Calculations with UPET 0.3.1 at the PET-MAD-S 1.6 level yielded the transverse speed of sound and shear modulus reported below for 10 crystals of two elements. The mean atomic mass is not a calculated result but follows directly from the chemical formula.

| crystal | structure | transverse speed of sound (km/s) | mean atomic mass (u) | shear modulus (GPa) |
|---|---|---|---|---|
| Hf6C5 | C2/m | 3.4 | 102.8 | 148 |
| NbIr3 | Cu3Au type | 3.3 | 167.4 | 199 |
| MgAl | P4/mmm | 4.0 | 25.6 | 36 |
| Si3Ge5 | P-43m | 3.2 | 55.9 | 45 |
| MgSe | rock salt | 3.3 | 51.6 | 47 |
| FeSi | P2_13 | 4.5 | 42.0 | 134 |
| Nb3W2 | Fmmm | 2.1 | 129.3 | 57 |
| Al5Cu | I4/mcm | 3.3 | 33.1 | 39 |
| ZnPt3 | Cu3Au type | 1.9 | 162.7 | 68 |
| TiS2 | Fd-3m | 3.2 | 37.3 | 33 |

The shear modulus ranges from 33 GPa for TiS2 to 199 GPa for NbIr3. Across the table, the shear modulus generally follows the mean atomic mass: where the mean atomic mass is higher, the shear modulus is usually higher too. This trend does not hold for every pair, however. Of Si3Ge5 and FeSi, Si3Ge5 has the higher mean atomic mass (55.9 u against 42.0 u), yet its shear modulus (45 GPa) is lower than that of FeSi (134 GPa).